### Oxygen interstitials: gap between filled and empty levels, maximum shift of a host atom and defect formation energy

Below are calculated gap between filled and empty levels, maximum shift of a host atom and defect formation energy for 10 oxygen interstitials. Method: r2SCAN+rVV10, program: unnamed code.

| crystal | crystal structure | defect | gap between filled and empty levels (eV) | max. shift of a host atom (Å) | defect formation energy (eV) |
|---|---|---|---|---|---|
| Si6Ge3Sn | Imm2 | O interstitial, cell of 31 atoms | 0.31 | 0.4 | −3.118 |
| GeSb2S4 | R3m | O interstitial, cell of 29 atoms | 0.62 | 1.2 | −1.453 |
| W4Te7Se | Cm | O interstitial, cell of 25 atoms | 0.88 | 0.1 | −1.088 |
| AlIn3N4 | P-43m | O interstitial, cell of 33 atoms | 0.62 | 0.8 | 0.464 |
| LaY3O6 | P3m1 | O interstitial, cell of 31 atoms | 4.26 | 0.8 | 0.552 |
| BN | R3m | O interstitial, cell of 51 atoms | 3.79 | 0.2 | 1.663 |
| BaSnP2O8 | C2/m | O interstitial, cell of 37 atoms | 4.75 | 1.0 | 2.008 |
| B6PN5 | P31m | O interstitial, cell of 37 atoms | 2.74 | 0.6 | 3.502 |
| SrTiO3 | cubic perovskite | O interstitial, cell of 41 atoms | 1.77 | 0.3 | 3.912 |
| MgO | rock salt | O interstitial, cell of 55 atoms | 5.09 | 0.7 | 8.826 |

Crystals with a higher defect formation energy mostly have a larger gap between filled and empty levels as well, though not in every case. This does not hold for the O interstitial in SrTiO3 and the O interstitial in LaY3O6, though: the defect formation energy of the O interstitial in SrTiO3 is higher (3.912 eV compared with 0.552 eV), yet its gap between filled and empty levels is smaller than that of the O interstitial in LaY3O6 (1.77 eV compared with 4.26 eV). The gap between filled and empty levels runs from 0.31 eV for the O interstitial in Si6Ge3Sn up to 5.09 eV for the O interstitial in MgO. These are neutral defects, and the energies assume atoms are taken from or returned to the pure elements.